The data set covers 8 films with (11-20) faces that contain carbon. For each of them it gives the work function, net spin moment per atom and density of states near the Fermi level, calculated with PBEsol using Quantum ESPRESSO 7.5.

| crystal | crystal structure | film | work function (eV) | net moment per atom (μB) | DOS within 0.2 eV of the Fermi level (states/eV per atom) |
|---|---|---|---|---|---|
| Ta6Cr4C5(11-20) | – | 8 Å, Cr at the surface | 4.28 | 0.405 | 0.665 |
| CrMo3C2N2(11-20) | P-3m1 | 4.2 Å | 4.17 | 0.073 | 0.726 |
| VC(11-20) | WC type | 8.4 Å | 3.91 | 0.077 | 0.595 |
| VTl2CS(11-20) | P-6m2 | 5.2 Å | 3.89 | 0.200 | 0.600 |
| NbCrAlC(11-20) | P-6m2 | 6.0 Å | 3.84 | 0.271 | 0.667 |
| Ta2Nb3VC3(11-20) | – | 9 Å, V at the surface | 3.57 | 0.104 | 0.611 |
| YTiC(11-20) | – | 7 Å, Ti at the surface | 3.27 | 0.162 | 1.131 |
| ZrCrCN(11-20) | P3m1 | 7.6 Å | 3.20 | 0.111 | 0.582 |

At the top end of the net spin moment per atom range stands Ta6Cr4C5(11-20) with 0.405 μB. The bottom end is CrMo3C2N2(11-20) with 0.073 μB. As far as this table goes, density of states near the Fermi level does not follow net spin moment per atom in any clear way.